Comparison of iron vacancies by maximum atomic spin moment and density of states near the Fermi level

Listed are 11 iron vacancies together with their maximum atomic spin moment and density of states near the Fermi level. The numbers come from calculations with PBEsol, run in GPAW.

```
crystal,crystal structure,defect,max. spin moment of an atom (μB),DOS within 0.4 eV of the Fermi level (states/eV per atom)
AlFe3Co2,P4/mmm,"Fe vacancy (8-fold site), cell of 23 atoms",2.7,0.826
Fe3Ni,Fm-3m,"Fe vacancy (next to 4 Fe and 4 Ni), cell of 31 atoms",2.7,1.071
ScHfFe4,F-43m,"Fe vacancy, cell of 23 atoms",1.6,0.976
NbFeB,P-62m,"Fe vacancy, cell of 26 atoms",0.9,0.577
FeCo,P4/mmm,"Fe vacancy, −3.6% biaxial strain in the (001) plane, cell of 31 atoms",2.7,0.751
YHfFe4,F-43m,"Fe vacancy, cell of 23 atoms",1.8,0.992
TaFe2,cubic Laves,"Fe vacancy, cell of 23 atoms",1.4,1.209
KFe2As2,I4/mmm,"Fe vacancy, cell of 24 atoms",1.4,0.708
Fe7Ru,Im-3m,"Fe vacancy (next to 8 Fe), cell of 31 atoms",2.4,1.043
Fe3Sn,P6_3/mmc,"Fe vacancy, cell of 23 atoms",2.3,0.792
ZrFe2,cubic Laves,"Fe vacancy, cell of 23 atoms",1.7,1.022
```

At 1.209 states/eV per atom, the Fe vacancy in TaFe2 tops the table in density of states near the Fermi level, while the Fe vacancy in NbFeB sits at the bottom with 0.577 states/eV per atom. The density of states near the Fermi level does not appear to depend in any clear way on the maximum atomic spin moment for these crystals.